## Computed mean nearest-neighbour distance and band gap for sheets that contain cadmium

Listed here are mean nearest-neighbour distance and band gap for 8 sheets that contain cadmium. The values were obtained from calculations with PBEsol in SIESTA.

| crystal | mean nearest-neighbour distance (Å) | band gap (eV) |
|---|---|---|
| CdBr2 | 2.775 | 3.59 |
| CdCl2 | 2.633 | 4.24 |
| MgCdCl4 | 2.552 | 4.51 |
| CdF2 | 2.254 | 3.91 |
| CdO | 2.207 | 0.00 |
| CdSn3O4 | 2.191 | 1.81 |
| CdNiO2 | 2.075 | 0.00 |
| CdNi3O4 | 1.896 | 0.00 |

A similar mean nearest-neighbour distance, 2.207 Å for CdO and 2.191 Å for CdSn3O4, is accompanied by a clearly different band gap: 0.00 eV and 1.81 eV respectively. Crystals with a larger mean nearest-neighbour distance mostly have a larger band gap as well.

Not all crystals follow this pattern. For CdBr2, the mean nearest-neighbour distance is 2.775 Å and thus larger than the 2.552 Å of MgCdCl4, while the band gap of CdBr2 (3.59 eV) is smaller than that of MgCdCl4 (4.51 eV). The mean band gap is 0.45 eV for the 4 crystals that contain oxygen and 4.06 eV for all others.